# Table of elastic constant C33, mean nearest-neighbour distance and Young's modulus for crystals that contain silicon

None of the numbers below were measured. The elastic constant C33, mean nearest-neighbour distance and Young's modulus of these 12 crystals that contain silicon were calculated with PET-OMat-S in UPET. The mean atomic mass is not a calculated result. It follows directly from each crystal's formula.

\begin{tabular}{lrrrr}
\hline
crystal & mean atomic mass (u) & C33 (GPa) & mean nearest-neighbour distance (Å) & Young's modulus (GPa) \\
\hline
Pd2Ir2SiGe (P3m1) & 116 & 129 & 2.48 & 124.92 \\
Nb8Ni2SiSb (P422) & 84 & 248 & 2.60 & 188.60 \\
Si5Ge5Pb2 (P3m1) & 76 & 105 & 2.46 & 79.78 \\
Ti3Nb3SiGe2 (P-62m) & 66 & 221 & 2.61 & 216.32 \\
ZrNiRuSi2 (I-4m2) & 61 & 294 & 2.46 & 207.87 \\
Nb2V2Si4As3P (I4mm) & 55 & 303 & 2.56 & 257.78 \\
EuSiN2 (P3m1) & 52 & 299 & 1.89 & 168.69 \\
AlFe2Si (Heusler) & 42 & 330 & 2.43 & 287.64 \\
Na2Al2SiSb (P4mm) & 42 & 47 & 2.82 & 35.74 \\
Si6PbC7 (I-4m2) & 33 & 327 & 1.93 & 355.06 \\
Si12SnC3 (P3m1) & 31 & 244 & 2.11 & 139.38 \\
Ti3Si3N8 (R3) & 24 & 302 & 1.79 & 153.13 \\
\hline
\end{tabular}

Of all the crystals here, Si6PbC7 has the highest Young's modulus (355.06 GPa) and Na2Al2SiSb the lowest (35.74 GPa). The elastic constant C33 generally follows the Young's modulus. Crystals with a higher Young's modulus mostly show a higher elastic constant C33, even if not all of them do. The trend does not hold for Ti3Nb3SiGe2 and Ti3Si3N8. With 216.32 GPa against 153.13 GPa, Ti3Nb3SiGe2 is the one whose Young's modulus is higher, but its elastic constant C33 is lower (221 GPa against 302 GPa).